For 18 crystals of two elements, the volume per atom and density were calculated with PBE, using VASP. The results are given in the following table. Unlike the other columns, the mean atomic mass was derived from the formula of each crystal rather than calculated.

| crystal | structure | volume per atom (Å³) | density (g/cm³) | mean atomic mass (u) |
|---|---|---|---|---|
| Al2O3 | Pnnm | 13.72 | 2.47 | 20 |
| Si2N | P4/mmm | 12.35 | 3.15 | 23 |
| Si5O | P-6m2 | 12.88 | 3.36 | 26 |
| Sc3H2 | R-3c | 14.59 | 3.12 | 27 |
| TiAl5 | P-6m2 | 16.64 | 3.04 | 30 |
| NiSi2 | P4/mmm | 13.88 | 4.58 | 38 |
| Zr2B3 | P-6m2 | 13.17 | 5.42 | 43 |
| Ga6Si | Pm-3m | 31.02 | 3.41 | 64 |
| TiGe4 | Im-3m | 20.60 | 5.46 | 68 |
| Y2Si | cubic Laves | 26.24 | 4.34 | 69 |
| AlIn | P6/mmm | 23.57 | 5.00 | 71 |
| ZnSe7 | P-6m2 | 21.79 | 5.89 | 77 |
| Sr3Ni | Cu3Au type | 36.81 | 3.63 | 80 |
| Cs4N3 | Pm-3m | 35.17 | 3.87 | 82 |
| Hf4H3 | P-42m | 14.09 | 12.07 | 102 |
| PbO | WC type | 18.16 | 10.21 | 112 |
| CsTl | P4/mmm | 50.44 | 5.55 | 169 |
| HfIr2 | P4/nmm | 17.35 | 17.96 | 188 |

The highest density in the table was found for HfIr2 (17.96 g/cm³), the lowest for Al2O3 (2.47 g/cm³). Crystals with a higher mean atomic mass generally also had a higher density. An exception to this tendency was Sr3Ni: its mean atomic mass was higher than that of Zr2B3 (80 u against 43 u), yet its density was lower (3.63 g/cm³ against 5.42 g/cm³). Sr3Ni was less dense than Zr2B3 even though its atoms were heavier. The explanation was the volume per atom, which was 36.81 Å³ for Sr3Ni compared with 13.17 Å³ for Zr2B3.